## Table of mean nearest-neighbour distance and band gap for crystals of space group Imm2

The values below are mean nearest-neighbour distance and band gap of 10 crystals of space group Imm2, computed with PBEsol as implemented in VASP. Mean atomic masses are taken from the formulas, while all other values are calculated.

| crystal | mean nearest-neighbour distance (Å) | mean atomic mass (u) | band gap (eV) |
|---|---|---|---|
| GaSbTe2S | 2.821 | 95.75 | 0.0 |
| Nb2SnS | 2.559 | 84.15 | 0.0 |
| Al4In4Bi4AsP3 | 2.551 | 98.19 | 0.0 |
| Sc2Al2GaAs5 | 2.491 | 58.82 | 1.0 |
| AlGaTlP3 | 2.406 | 65.67 | 0.8 |
| Al4BSbAs4 | 2.333 | 54.02 | 0.9 |
| AlIn2As2N | 2.323 | 70.08 | 0.0 |
| Ni8Si3Ge | 2.312 | 52.20 | 0.0 |
| Zr2HfTiO8 | 2.012 | 44.73 | 2.6 |
| TiSiO4 | 1.668 | 23.32 | 3.9 |

The band gap generally runs against the mean atomic mass: a higher mean atomic mass mostly comes with a smaller band gap. The tendency does not hold for AlGaTlP3 and Ni8Si3Ge. With 65.67 u against 52.20 u, AlGaTlP3 leads in mean atomic mass, while its band gap of 0.8 eV is larger than the 0.0 eV of Ni8Si3Ge.